The table below lists the change in volume per atom, density of states near the Fermi level and distance to the site's neighbours of 9 point defects in crystals that contain aluminium, as calculated with PBE in VASP 6.6.1.

| crystal | crystal structure | defect | change in volume (%) | DOS within 0.4 eV of the Fermi level (states/eV per atom) | mean distance to neighbours (Å) |
|---|---|---|---|---|---|
| LaAl2Ge2 | P-3m1 | Lu-doped, cell of 30 atoms | -1.637 | 0.356 | 3.03 |
| Al2NiCu | P4/mmm | Pt-doped, cell of 32 atoms | 0.880 | 0.263 | 2.77 |
| Hf5Al2C3 | R-3m | Cd-doped, cell of 30 atoms | 0.944 | 0.338 | 3.18 |
| Al4CuPt3 | R3 | 6.25% Cd | 1.388 | 0.181 | 2.76 |
| Al2CoRh | P4/mmm | 12.5% Zn | 1.440 | 0.389 | 2.58 |
| TiAl6W | C2/m | Sn-doped, cell of 24 atoms | 2.180 | 0.337 | 2.88 |
| Al6Co3AgRu2 | P-3m1 | 16.7% Cd | 5.362 | 0.595 | 2.94 |
| Ti3NbAl2C2 | P3m1 | 25% Ge | 5.406 | 0.505 | 2.76 |
| Mn2AlB2 | Cmmm | Br-doped, cell of 25 atoms | 13.415 | 0.684 | 2.21 |

Br-doped Mn2AlB2 shows the highest density of states near the Fermi level in the table (0.684 states/eV per atom), while the lowest belongs to Al4CuPt3 with 6.25% Cd (0.181 states/eV per atom). On the whole, the crystals with the higher density of states near the Fermi level are also those with the larger change in volume per atom. Compare Lu-doped LaAl2Ge2 with Al4CuPt3 with 6.25% Cd. The density of states near the Fermi level is higher for Lu-doped LaAl2Ge2 (0.356 states/eV per atom, against 0.181 states/eV per atom), while the change in volume per atom of Lu-doped LaAl2Ge2 is smaller (-1.637 %, against 1.388 %).